Minimum direct gap, electron affinity and ionisation energy of films with (010) faces

Calculated values of minimum direct gap, electron affinity and ionisation energy for 12 films with (010) faces follow. All runs used LDA in SIESTA 5.4.2. Crystal structures come from a prior relaxation with PBEsol.

```
crystal           crystal structure              film  minimum direct gap (eV)  electron affinity (eV)  ionisation energy (eV)
Y2Hf2O7(010)                   C2/m             9.4 Å                     3.72                    2.26                     5.8
ZrHfO4(010)                      Pc            15.1 Å                     3.44                    3.82                     7.2
Pb5SeS4(010)                   Immm             8.9 Å                     0.80                    3.85                     4.7
Si5Sn(010)                     Imm2  11.9 Å, H-capped                     0.53                    3.87                     4.4
ZrO2(010)                    Pca2_1            10.1 Å                     3.32                    3.94                     7.2
AlGaInSb3(010)                 Imm2             8.9 Å                     0.63                    4.07                     4.7
AlGa4As4P(010)                   Cm             7.9 Å                     1.29                    4.23                     5.3
NaLiSb2Se4(010)                  Cm             5.7 Å                     0.55                    4.55                     5.1
Al2GaIn2As5(010)                 Cm             6.2 Å                     0.67                    4.93                     5.2
Ta2O5(010)                     Pmmn            13.0 Å                     1.82                    5.04                     5.8
Al3Ga2As3P2(010)                 Cm             5.9 Å                     0.61                    5.14                     5.4
HfSnO4(010)                    Cmmm             6.8 Å                     2.52                    5.30                     7.8
```

HfSnO4(010) has the highest ionisation energy in the table (7.8 eV), and Si5Sn(010) has the lowest (4.4 eV). Crystals with a higher ionisation energy mostly have a larger minimum direct gap. One exception: Al3Ga2As3P2(010) has a higher ionisation energy than Pb5SeS4(010) (5.4 eV against 4.7 eV), while its minimum direct gap is smaller (0.61 eV against 0.80 eV). Another pair runs against the tendency: HfSnO4(010) has the higher ionisation energy (7.8 eV, against 5.8 eV for Y2Hf2O7(010)) but the smaller minimum direct gap (2.52 eV, against 3.72 eV). The ionisation energy averages 6.8 eV over the 5 crystals that contain oxygen and 5.0 eV over all others.